The table below lists the density and mean nearest-neighbour distance of 12 crystals that contain carbon, and every value in it was calculated with PBE in VASP.

```
crystal,structure,density (g/cm³),mean nearest-neighbour distance (Å)
Zr2SiC,R-3m,5.70,2.447
ZrHf3PC3,Pmmm,10.26,2.350
Zr2Hf3C2N3,Cm,10.65,2.279
Zr2Hf3CN4,R3m,10.84,2.276
Zr6CN3,R3,6.77,2.275
Hf2Ti2C3N,R3m,9.28,2.215
Nb2WCN2,P3m1,10.46,2.206
Mn2ZnFeC,P4/mmm,7.14,2.067
Si2GeC,Ama2,3.73,1.970
Sn3CO8,P3m1,2.96,1.689
Mg2C2S3O3,C2,1.94,1.557
CaCO3,R3m,2.78,1.515
```

The mean nearest-neighbour distance and the density generally go up together here: where the mean nearest-neighbour distance is larger, the density is usually higher too. The comparison of Zr2SiC with Nb2WCN2 goes against the trend. Although Zr2SiC has the larger mean nearest-neighbour distance of the two, 2.447 Å rather than 2.206 Å, its density is lower: 5.70 g/cm³ against 10.46 g/cm³. Two crystals can be alike in one property and quite different in another. Zr2Hf3C2N3 and Zr6CN3 have nearly the same mean nearest-neighbour distance, 2.279 Å and 2.275 Å, but their density differs clearly, at 10.65 g/cm³ and 6.77 g/cm³.